# Calculated outward shift of the neighbours, maximum shift of a host atom and maximum atomic spin moment of point defects in crystals that contain hydrogen

For 8 point defects in crystals that contain hydrogen, the outward shift of the neighbours, maximum shift of a host atom and maximum atomic spin moment were calculated with PBE using VASP, and the values are given below.

```
crystal,crystal structure,defect,mean outward shift of neighbours (Å),max. shift of a host atom (Å),max. spin moment of an atom (μB)
KH3F4,R-3c,"F vacancy (next to 1 H), cell of 31 atoms",-0.77,0.8,0.38
NaLiSiH6,F-43m,"H vacancy, cell of 35 atoms",-0.06,0.1,0.10
FeH4Cl2O2,C2/m,"O vacancy, cell of 35 atoms",-0.76,0.8,3.58
LaGdH6,R-3m,"La-on-Gd antisite, cell of 32 atoms",0.08,0.1,6.72
CaMgH4,P2_1/m,"H vacancy (site 3 of 4), cell of 23 atoms",-0.01,0.1,0.06
LiHF2,R-3m,"H vacancy, −2% biaxial strain in the (0001) plane, cell of 31 atoms",-0.12,0.1,0.43
HfVH4,R-3m,"V vacancy, cell of 23 atoms",0.05,0.1,0.48
LiH2N,I-4,"Li vacancy (14-fold site), cell of 31 atoms",-0.11,0.5,0.19
```

For the La-on-Gd antisite in LaGdH6 an outward shift of the neighbours of 0.08 Å was obtained, the largest in the set, and for the F vacancy in KH3F4 one of -0.77 Å, the smallest. Crystals with a larger maximum shift of a host atom tend to have a smaller outward shift of the neighbours. One exception is given by the Li vacancy in LiH2N, whose maximum shift of a host atom (0.5 Å) is larger than that of the H vacancy in LiHF2 (0.1 Å) while its outward shift of the neighbours (-0.11 Å) is larger than that of the H vacancy in LiHF2 (-0.12 Å).